### Results for crystals of space group R-3m: elastic constant C12, Young's modulus and elastic constant C11

This report covers 15 crystals of space group R-3m. For each of them I calculated the elastic constant C12, Young's modulus and elastic constant C11 with PET-MAD-S 1.6 in UPET 0.3.1, and the table gives the values.

| crystal | C12 (GPa) | Young's modulus (GPa) | C11 (GPa) |
|---|---|---|---|
| MgIn | 28.04 | 45.83 | 59.7 |
| ScInTe2 | 15.83 | 60.09 | 67.4 |
| Y4GaSb | 45.68 | 43.42 | 76.1 |
| Sn2Pb3Se3S2 | 29.62 | 63.57 | 82.1 |
| Na3Li2F5 | 45.27 | 78.29 | 90.6 |
| MgAl | 33.00 | 77.41 | 90.7 |
| AlCuTe2 | 43.43 | 57.68 | 102.9 |
| Zn2Ag3 | 74.89 | 67.53 | 123.2 |
| CuAgSn | 63.08 | 60.29 | 130.4 |
| Ag3Au2 | 88.67 | 75.86 | 149.8 |
| LaYCF | 38.38 | 126.02 | 151.8 |
| PdPt4 | 183.80 | 91.27 | 265.2 |
| Ta2Nb3C5 | 130.17 | 322.60 | 398.2 |
| HfNb4C2N3 | 153.84 | 315.52 | 410.6 |
| Al4GaN5 | 112.26 | 450.25 | 555.7 |

On the whole, a higher elastic constant C12 is mostly found in the crystals whose elastic constant C11 is higher. The trend does not hold for MgAl and Y4GaSb. Although the elastic constant C11 of MgAl is higher (90.7 GPa compared with 76.1 GPa), its elastic constant C12 of 33.00 GPa is lower than the 45.68 GPa of Y4GaSb. The elastic constant C12 ranges from 15.83 GPa for ScInTe2 to 183.80 GPa for PdPt4.